**Formation energy and volume per atom for a set of crystals that contain arsenic**

The following 14 crystals that contain arsenic were calculated with PET-OMAD-S in UPET 0.3.1, and the table gives their formation energy and volume per atom.

```
crystal	formation energy (eV/atom)	volume per atom (Å³)
SrIn2As2 (P6_3/mmc)	-0.61	27.9
Al3AsP2 (Imm2)	-0.52	21.2
Al3GaAs3P (Pmm2)	-0.42	22.2
AlGa3As2N2 (Pm)	-0.38	16.2
Al7SbAs6 (R3m)	-0.37	23.7
MgSnAs2 (I-42d)	-0.27	27.6
Al2SbAs (Pmc2_1)	-0.26	25.8
In4As3P (Amm2)	-0.20	27.5
AlGa2AsP4 (P-4m2)	-0.16	21.2
In4SbAsP2 (Cm)	-0.15	28.2
AlGaBiAs (I2_12_12_1)	-0.11	26.9
Pt6SbAs (I4mm)	-0.11	16.1
Al2BiAs (R3m)	-0.09	27.1
HgSbAs (R3m)	0.06	26.4
```

No clear relation between the formation energy and the volume per atom is apparent in this table. The formation energy ranges from -0.61 eV/atom for SrIn2As2 to 0.06 eV/atom for HgSbAs. Not all of these crystals are known to be obtainable, and calculations of this kind cannot settle this. Some exist only on paper.